### Band gap on the k-point mesh and maximum atomic spin moment of crystals of four elements

The band gap on the k-point mesh and maximum atomic spin moment given here for 13 crystals of four elements were obtained by calculation, with r2SCAN as the method and VASP as the code. Before these calculations, the crystal structures had been relaxed with a different method, PBE+U. Zero stands for any gap under 0.1 eV. The mean atomic mass is taken from the chemical formula and does not depend on the calculations.

| crystal | structure | gap on the k-point mesh (eV) | max. spin moment of an atom (μB) | mean atomic mass (u) |
|---|---|---|---|---|
| La2VMnO6 | P2_1/c | 0.48 | 4.38 | 48.0 |
| SrLu2Mn2O7 | C2/m | 0.00 | 3.79 | 55.0 |
| Mn2Ga2Sb2O9 | Pbam | 1.01 | 3.70 | 42.5 |
| CsNa7Fe2O6 | C2/m | 0.58 | 3.53 | 31.3 |
| Ca2CoSbO6 | I4/mmm | 0.75 | 3.04 | 35.7 |
| RbLiMnF6 | Imma | 0.00 | 2.93 | 29.0 |
| Rb3MgCo2F9 | P4/mmm | 0.87 | 2.77 | 38.0 |
| Co2PdP2O8 | P2_1/c | 1.02 | 2.75 | 31.9 |
| Ca2CrCdO5 | Cc | 0.00 | 1.99 | 36.1 |
| Cs4K2Ni2O5 | C2/m | 1.09 | 1.37 | 62.1 |
| Rb2K4Ni2O5 | P4_2/mnm | 1.06 | 1.37 | 40.4 |
| Na2VGeO5 | P4/nmm | 1.12 | 1.02 | 27.7 |
| V2ZnCuO7 | C2 | 1.25 | 0.66 | 31.2 |

Of the crystals in the table, La2VMnO6 has the largest maximum atomic spin moment, at 4.38 μB, and V2ZnCuO7 the smallest maximum atomic spin moment, at 0.66 μB. As a broad tendency, the crystals with a larger band gap on the k-point mesh are the ones with a smaller maximum atomic spin moment, though not in every case. Not every pair fits the tendency. The band gap on the k-point mesh of Mn2Ga2Sb2O9 (1.01 eV) is larger than that of Ca2CrCdO5 (0.00 eV), but the maximum atomic spin moment of Mn2Ga2Sb2O9, 3.70 μB, is larger than the 1.99 μB found for Ca2CrCdO5. It should be kept in mind that these results do not show whether the crystals can all be made, as some are purely theoretical.